## Mean nearest-neighbour distance and in-plane Young's modulus of single layers that contain tellurium

For 11 single layers that contain tellurium, the table gives the mean nearest-neighbour distance and in-plane Young's modulus as PET-MAD-S 1.6 calculations in UPET 0.3.1 yield them.

| crystal | mean nearest-neighbour distance (Å) | in-plane Young's modulus (N/m) |
|---|---|---|
| Ga2In2TeSe3 | 2.586 | 55.72 |
| NbTeSe | 2.673 | 34.47 |
| WTe2 | 2.751 | 65.93 |
| Ga2Te3 | 2.766 | 55.40 |
| TiTe2 | 2.780 | 42.84 |
| GeSb2Te4 | 2.989 | 68.40 |
| GeBi2Te4 | 3.021 | 68.82 |
| PbSb2Te4 | 3.098 | 52.09 |
| SnBi2Te4 | 3.106 | 55.11 |
| PbBi2Te4 | 3.140 | 52.78 |
| BaBi2Te4 | 3.203 | 56.47 |

Of all entries, GeBi2Te4 shows the highest in-plane Young's modulus (68.82 N/m), while NbTeSe shows the lowest (34.47 N/m). The in-plane Young's modulus and the mean nearest-neighbour distance show no clear relation in this table. The in-plane Young's modulus hardly separates Ga2In2TeSe3 from SnBi2Te4, at 55.72 N/m and 55.11 N/m, while the mean nearest-neighbour distance does, at 2.586 Å and 3.106 Å.